For 17 point defects in crystals that contain gallium, the table gives the distance to the site's neighbours and change in volume per atom. The values come from calculations with PET-OMat-S+D3(BJ), carried out in UPET 0.3.1.

| crystal | crystal structure | defect | mean distance to neighbours (Å) | change in volume (%) |
|---|---|---|---|---|
| GaInSe2 | P-6m2 | 25% Pb | 2.95 | -1.257 |
| GaInSbP | Pmm2 | 12.5% Te | 2.80 | 0.473 |
| GaInTe2 | P-6m2 | 25% Pb | 3.06 | 1.275 |
| Ga5InN6 | R3 | 10% Zn | 2.02 | 0.556 |
| GaInTeSe | P3m1 | Si-doped, cell of 32 atoms | 2.61 | -0.411 |
| Ga4Te2SeS | P3m1 | 12.5% Si | 2.56 | -1.284 |
| Ga3As2P | P3m1 | N-doped, cell of 36 atoms | 2.08 | -2.709 |
| Sc2GaIn2N5 | R3m | 20% C | 2.32 | 2.197 |
| GaInAsP | P3m1 | Ge-doped, cell of 36 atoms | 2.40 | -1.088 |
| GaGeTe | R-3m | 25% As | 2.46 | -4.103 |
| AlGaInAs3 | P3m1 | 11.1% Si | 2.43 | -0.045 |
| Al3Ga4As6P | R3m | 8.33% Ge | 2.43 | 0.194 |
| Ga8Te2Se5S | P3m1 | 25% Br | 2.79 | -1.245 |
| Ga4Te3Se | P3m1 | Si-doped, cell of 32 atoms | 2.56 | -0.459 |
| ScAlGa2O6 | R3 | 16.7% N | 2.05 | 2.500 |
| AlGaIn2N4 | P3m1 | Ge-doped, cell of 48 atoms | 1.89 | -1.105 |
| GaInS2 | P-6m2 | 25% P | 2.30 | 1.011 |

Sorting the crystals by change in volume per atom leaves their distances to the site's neighbours without a recognizable pattern. At 2.500 %, the change in volume per atom of ScAlGa2O6 with 16.7% N is the largest in the table. At the other end stands GaGeTe with 25% As, with -4.103 %.